Listed below are 10 crystals of space group R-3m with their volume per atom, density and band gap. These are calculated values, obtained with r2SCAN in VASP.

\begin{tabular}{lrrr}
\hline
crystal & volume per atom (Å³) & density (g/cm³) & band gap (eV) \\
\hline
K2ICl & 37.4 & 2.7 & 4.4 \\
SnO2 & 13.0 & 6.4 & 2.7 \\
MnO & 9.5 & 6.2 & 1.7 \\
MgCdSe2 & 21.8 & 5.6 & 1.1 \\
Cs & 125.4 & 1.8 & 0.0 \\
W & 16.4 & 18.6 & 0.0 \\
K & 80.1 & 0.8 & 0.0 \\
Na & 37.5 & 1.0 & 0.0 \\
YWH2 & 11.4 & 10.0 & 0.0 \\
SnSb2 & 29.4 & 6.8 & 0.0 \\
\hline
\end{tabular}

The highest density belongs to W (18.6 g/cm³), and the lowest density to K (0.8 g/cm³). There is a general tendency for the volume per atom to be smaller where the density is higher. An exception can be seen in W, whose density (18.6 g/cm³) is higher than that of MnO (6.2 g/cm³), while its volume per atom (16.4 Å³) is larger than that of MnO (9.5 Å³). Although the volume per atom is larger for W, it is the denser of the two. Its mean atomic mass of 184 u, compared with 35 u for MnO, more than makes up for the extra volume.